I used UPET 0.3.1 with PET-OMat-S to calculate the elastic constant C13, bulk modulus, density and Young's modulus for 9 crystals of space group P-3m1. The table gives the values I obtained.

| crystal | C13 (GPa) | bulk modulus (GPa) | density (g/cm³) | Young's modulus (GPa) |
|---|---|---|---|---|
| Cs4CuRhC4 | 6 | 29.9 | 4.23 | 30 |
| FeAuTe2 | 41 | 62.0 | 9.94 | 42 |
| BaCaLi2Sb2 | 16 | 32.8 | 4.26 | 61 |
| BaSrPt2AsP | 42 | 73.6 | 8.15 | 70 |
| Co2NiRu3 | 125 | 232.9 | 10.68 | 122 |
| VMnAs2 | 102 | 103.1 | 6.70 | 144 |
| Zr8Al4CN3 | 73 | 124.9 | 5.52 | 203 |
| NbMnP2 | 136 | 139.4 | 5.91 | 223 |
| TiAl2Ru3 | 135 | 198.5 | 8.04 | 237 |

Crystals with a higher Young's modulus mostly have a higher elastic constant C13 as well, though this is a tendency and not a strict rule. I noticed at least one case that does not fit. With 203 GPa, the Young's modulus of Zr8Al4CN3 is higher than the 122 GPa of Co2NiRu3, but the elastic constant C13 of Zr8Al4CN3 is lower, at 73 GPa against 125 GPa. At the top of the range for Young's modulus is TiAl2Ru3 with 237 GPa, and at the bottom is Cs4CuRhC4 with 30 GPa.